**Band gap and mean nearest-neighbour distance across sheets that contain oxygen**

For 8 sheets that contain oxygen, we calculated the band gap and mean nearest-neighbour distance. The calculations used RPBE and were carried out in SIESTA.

| crystal | band gap (eV) | mean nearest-neighbour distance (Å) |
|---|---|---|
| Mg3CdO4 | 1.88 | 2.0416 |
| CrReO6 | 0.00 | 1.7716 |
| CdPb3O4 | 2.26 | 2.3043 |
| CdCu3O4 | 0.00 | 1.9884 |
| Zn3CdO4 | 1.28 | 2.0278 |
| WMoO6 | 0.00 | 1.8188 |
| HfTiV2O8 | 0.00 | 1.9830 |
| SnO | 2.92 | 2.3032 |

Crystals with a larger band gap tend to have a larger mean nearest-neighbour distance as well. The tendency does not hold for SnO and CdPb3O4. Of the two, SnO has the larger band gap, at 2.92 eV compared with 2.26 eV. But its mean nearest-neighbour distance of 2.3032 Å is smaller than the 2.3043 Å of CdPb3O4.